This table lists the density of states near the Fermi level and net spin moment per atom of 8 crystals that contain manganese, as calculated with PBEsol in FLEUR. Before these calculations, all structures were relaxed with r2SCAN. The column for mean atomic mass is derived from the formula alone.

\begin{tabular}{lrrrr}
\hline
crystal & structure & DOS within 0.2 eV of the Fermi level (states/eV per atom) & mean atomic mass (u) & net moment per atom (μB) \\
\hline
Mn2Pd5Pt & P4/mmm & 1.0 & 104.6 & 1.08 \\
SrMnCuAs2 & I-4m2 & 0.3 & 71.2 & 0.78 \\
MnFe2NiPt2 & P4/mmm & 0.9 & 102.6 & 1.81 \\
MnPtSb & P4\_2/mmc & 0.5 & 123.9 & 1.47 \\
Mn3Sn & Cu3Au type & 1.0 & 70.9 & 2.35 \\
MnGaPt2 & Heusler & 0.5 & 128.7 & 1.03 \\
MnFe2PdPt2 & P4/mmm & 0.7 & 110.5 & 1.80 \\
LaMnO3 & cubic perovskite & 0.2 & 48.4 & 0.72 \\
\hline
\end{tabular}

Of all entries, Mn3Sn has the largest net spin moment per atom, at 2.35 μB, and LaMnO3 the smallest, at 0.72 μB. In most cases, the crystals whose density of states near the Fermi level is higher also have a larger net spin moment per atom. Not every pair follows this. For Mn2Pd5Pt, the density of states near the Fermi level is higher than for MnFe2PdPt2 (1.0 states/eV per atom against 0.7 states/eV per atom), but the net spin moment per atom is smaller (1.08 μB against 1.80 μB).